## Crystals of space group C2/m that contain chlorine: lattice parameter c, formation energy, density and mean nearest-neighbour distance

For 6 crystals of space group C2/m that contain chlorine, we calculated the lattice parameter c, formation energy, density and mean nearest-neighbour distance with r2SCAN+D3(BJ)-ATM, running the unnamed code. Here is what came out.

| crystal | c (Å) | formation energy (eV/atom) | density (g/cm³) | mean nearest-neighbour distance (Å) |
|---|---|---|---|---|
| CuBiCl4 | 6.6922 | −0.91 | 4.49 | 2.621 |
| CuSbCl4 | 6.6358 | −0.78 | 3.64 | 2.583 |
| CuAsCl4 | 6.5138 | −0.64 | 3.38 | 2.482 |
| NbCl4 | 8.2407 | −1.60 | 3.14 | 2.377 |
| Ti3Br4Cl2F6 | 5.4856 | −2.61 | 3.01 | 2.097 |
| Ti3Br2Cl4F6 | 5.4836 | −2.66 | 2.66 | 2.075 |

Of the crystals in the table, CuBiCl4 has the highest density, at 4.49 g/cm³, and Ti3Br2Cl4F6 the lowest, at 2.66 g/cm³. Ordering the table by mean nearest-neighbour distance or by density makes no difference, since the sequence is the same either way. For CuAsCl4 3.38 g/cm³, CuSbCl4 3.64 g/cm³, CuBiCl4 4.49 g/cm³, with one element swapped for the next one down the group, the density increases step by step. Averaged over the 3 crystals that contain copper, the density is 3.84 g/cm³. The other crystals average 2.94 g/cm³.